The table summarizes the maximum atomic spin moment, density of states near the Fermi level and work function computed for 10 films that contain nickel, using the r2SCAN method as implemented in VASP 6.6.1. The crystal structures were not relaxed in these calculations but taken from a prior relaxation with PBEsol.

| crystal | crystal structure | film | max. spin moment of an atom (μB) | DOS within 0.2 eV of the Fermi level (states/eV per atom) | work function (eV) |
|---|---|---|---|---|---|
| Co3Ni2(001) | C2/m | 3.9 Å | 1.94 | 1.2 | 4.3 |
| NiCu(110) | P4/mmm | 3.5 Å | 0.70 | 1.0 | 4.8 |
| FeNi4Pd2(100) | C2/m | 8.5 Å | 3.22 | 1.0 | 4.6 |
| Co4Ni(001) | Immm | 6.1 Å | 1.96 | 0.9 | 4.5 |
| FeCo2Ni2Pt(001) | – | 10 Å, Fe at the surface | 3.21 | 0.8 | 4.6 |
| MnFe3NiPt(110) | P4mm | 3.6 Å | 3.89 | 0.8 | 4.6 |
| FeNi(11-20) | WC type | 7.4 Å | 3.12 | 0.8 | 4.1 |
| MnFeNiPd(110) | P4mm | 3.8 Å | 4.11 | 0.7 | 4.5 |
| MnNi2Sn(110) | Heusler | 8.4 Å | 4.07 | 0.6 | 4.5 |
| MnNiSb(110) | half-Heusler | 6.2 Å | 4.03 | 0.3 | 4.5 |

In most cases, the density of states near the Fermi level is lower where the maximum atomic spin moment is larger. An exception is provided by FeNi4Pd2(100) and FeNi(11-20): FeNi4Pd2(100) has the larger maximum atomic spin moment (3.22 μB against 3.12 μB), yet its density of states near the Fermi level is higher (1.0 states/eV per atom against 0.8 states/eV per atom). Similar maximum atomic spin moments are obtained for MnFeNiPd(110) and MnNiSb(110) (4.11 μB against 4.03 μB), whereas their densities of states near the Fermi level are clearly distinct (0.7 states/eV per atom against 0.3 states/eV per atom).